The table gives effective electron mass and effective hole mass of 12 crystals that contain carbon. These are calculated values, obtained with rSCAN in VASP. Geometry relaxation was done with a different method, PBEsol, before these calculations. Mean atomic mass is included for reference. It is derived from the formula alone.

\begin{tabular}{lrrrr}
\hline
crystal & structure & electron mass (mₑ) & mean atomic mass (u) & hole mass (mₑ) \\
\hline
TiSi6C7 & R3m & 0.981 & 21.46 & 0.78 \\
ZnCO3 & R-3c & 0.698 & 25.08 & 1.67 \\
TiSiC2 & P3m1 & 0.750 & 24.99 & 1.74 \\
CaZnC2O6 & R-3 & 1.046 & 22.55 & 2.25 \\
Si7SnC8 & R3m & 0.454 & 25.71 & 0.61 \\
HfSiC2 & P3m1 & 0.779 & 57.65 & 1.07 \\
GaC2N & P222\_1 & 0.608 & 26.94 & 0.42 \\
Si7GeC8 & R3m & 0.462 & 22.83 & 0.60 \\
CaCO3 & R-3c & 1.898 & 20.02 & 2.62 \\
SnC & P6\_3mc & 0.100 & 65.36 & 0.24 \\
SiC & R3m & 0.498 & 20.05 & 0.60 \\
AlC2N & P222\_1 & 0.599 & 16.25 & 0.51 \\
\hline
\end{tabular}

The trend is positive. Crystals whose effective electron mass is larger usually show a larger effective hole mass. GaC2N and Si7SnC8 do not fit. With 0.608 mₑ against 0.454 mₑ, GaC2N has the larger effective electron mass. Its effective hole mass, 0.42 mₑ, is nonetheless smaller than that of Si7SnC8, 0.61 mₑ. The 3 crystals that contain oxygen have a mean effective hole mass of 2.18 mₑ. The others average 0.73 mₑ.